The table lists the density, volume per atom and formation energy of 13 crystals that contain titanium, calculated with MS-PBEl in VASP 6.6.1. Mean atomic masses are given for reference. They follow from the chemical formulas and are not results of the calculations.

```json
[
  {"crystal": "TiTaAl4", "structure": "Amm2", "mean atomic mass (u)": 56.1, "density (g/cm³)": 5.8, "volume per atom (Å³)": 15.95, "formation energy (eV/atom)": -0.333},
  {"crystal": "HfTiO4", "structure": "I-4m2", "mean atomic mass (u)": 48.4, "density (g/cm³)": 6.3, "volume per atom (Å³)": 12.85, "formation energy (eV/atom)": -3.270},
  {"crystal": "Ti2GaC", "structure": "R-3m", "mean atomic mass (u)": 44.4, "density (g/cm³)": 5.4, "volume per atom (Å³)": 13.66, "formation energy (eV/atom)": -0.782},
  {"crystal": "TiMoCN", "structure": "R3m", "mean atomic mass (u)": 42.5, "density (g/cm³)": 7.0, "volume per atom (Å³)": 10.05, "formation energy (eV/atom)": -0.666},
  {"crystal": "ZrTiN2", "structure": "P-6m2", "mean atomic mass (u)": 41.8, "density (g/cm³)": 6.4, "volume per atom (Å³)": 10.87, "formation energy (eV/atom)": -1.559},
  {"crystal": "TiTaSi2C4", "structure": "P3m1", "mean atomic mass (u)": 41.6, "density (g/cm³)": 5.7, "volume per atom (Å³)": 12.13, "formation energy (eV/atom)": -0.058},
  {"crystal": "TiNbAl4", "structure": "Amm2", "mean atomic mass (u)": 41.5, "density (g/cm³)": 4.3, "volume per atom (Å³)": 16.03, "formation energy (eV/atom)": -0.397},
  {"crystal": "ZrTiCN", "structure": "R3m", "mean atomic mass (u)": 41.3, "density (g/cm³)": 6.1, "volume per atom (Å³)": 11.27, "formation energy (eV/atom)": -1.295},
  {"crystal": "TiSnO4", "structure": "I-4m2", "mean atomic mass (u)": 38.4, "density (g/cm³)": 4.9, "volume per atom (Å³)": 12.95, "formation energy (eV/atom)": -2.272},
  {"crystal": "TiMoSiC3", "structure": "P3m1", "mean atomic mass (u)": 34.7, "density (g/cm³)": 4.7, "volume per atom (Å³)": 12.19, "formation energy (eV/atom)": 0.173},
  {"crystal": "ZrTiO4", "structure": "I-4m2", "mean atomic mass (u)": 33.8, "density (g/cm³)": 4.3, "volume per atom (Å³)": 13.12, "formation energy (eV/atom)": -3.223},
  {"crystal": "TiGeO4", "structure": "I-4m2", "mean atomic mass (u)": 30.7, "density (g/cm³)": 4.5, "volume per atom (Å³)": 11.25, "formation energy (eV/atom)": -2.282},
  {"crystal": "TiCrSiC3", "structure": "P3m1", "mean atomic mass (u)": 27.3, "density (g/cm³)": 3.9, "volume per atom (Å³)": 11.69, "formation energy (eV/atom)": 0.125}
]
```

Crystals with a higher density tend to have a higher mean atomic mass as well. TiMoCN and TiTaAl4 go against this tendency. The density of TiMoCN is higher (7.0 g/cm³ against 5.8 g/cm³), while its mean atomic mass is lower: 42.5 u against 56.1 u. Density equals the mean atomic mass divided by the volume per atom. For TiTaAl4 the volume per atom is 15.95 Å³, against 10.05 Å³ for TiMoCN, and this explains why TiTaAl4 is the less dense crystal despite its heavier atoms. The 3 crystals that contain nitrogen have a mean density of 6.5 g/cm³, compared with 5.0 g/cm³ for the others.